Here we look at 10 films with (111) faces. For each one the table gives maximum atomic spin moment and work function, calculated with PBEsol using VASP. The atomic positions and cell shapes had already been relaxed with PBE. The present calculations start from those structures.

```
crystal         crystal structure                     film  max. spin moment of an atom (μB)  work function (eV)
Fe(111)                       bcc                    6.5 Å                               2.9                4.01
MnBe3B2(111)                    –  11 Å, Mn at the surface                               2.9                3.89
Fe3Pd(111)             Cu3Au type                    4.3 Å                               2.9                4.74
Ag2Ru(111)           antifluorite                   10.8 Å                               1.8                4.92
Co(111)                       fcc                   10.2 Å                               1.7                5.11
Ni3Pt(111)             Cu3Au type                   10.6 Å                               0.8                5.30
TiBe3B2(111)                    –  11 Å, Ti at the surface                               0.5                3.89
Ni6PtGe(111)                    –   8 Å, Ge at the surface                               0.5                5.01
Ti3Ag(111)             Cu3Au type                    9.5 Å                               0.3                4.25
Zr2Ir3Ru3(111)                  –   9 Å, Ru at the surface                               0.0                4.54
```

We find no clear trend connecting work function and maximum atomic spin moment for these crystals.